This table summarizes calculated values of density of states near the Fermi level and maximum zone-centre phonon frequency without LO shift for 7 crystals that contain titanium. Each value comes from PBE, as implemented in VASP.

```
crystal	DOS within 0.2 eV of the Fermi level (states/eV per atom)	max. phonon at Γ, no LO shift (cm⁻¹)
Ti7Nb (Im-3m)	2.172	223.2
TiGa3N4 (Pm-3m)	0.280	531.7
TiPd (Pmma)	1.224	233.5
TiZn2Co (Heusler)	0.595	282.6
TiAl6Mo (C2/m)	0.255	361.1
TiAlRu2 (Heusler)	0.906	318.1
TiNi (CsCl type)	1.408	203.0
```

A higher maximum zone-centre phonon frequency without LO shift generally goes along with a lower density of states near the Fermi level in this set. An example of an exception is provided by Ti7Nb and TiNi. The maximum zone-centre phonon frequency without LO shift is higher for Ti7Nb (223.2 cm⁻¹) than for TiNi (203.0 cm⁻¹), but the density of states near the Fermi level is higher for Ti7Nb, at 2.172 states/eV per atom against 1.408 states/eV per atom. At one end of the range stands Ti7Nb, with a density of states near the Fermi level of 2.172 states/eV per atom, and at the other TiAl6Mo, with 0.255 states/eV per atom.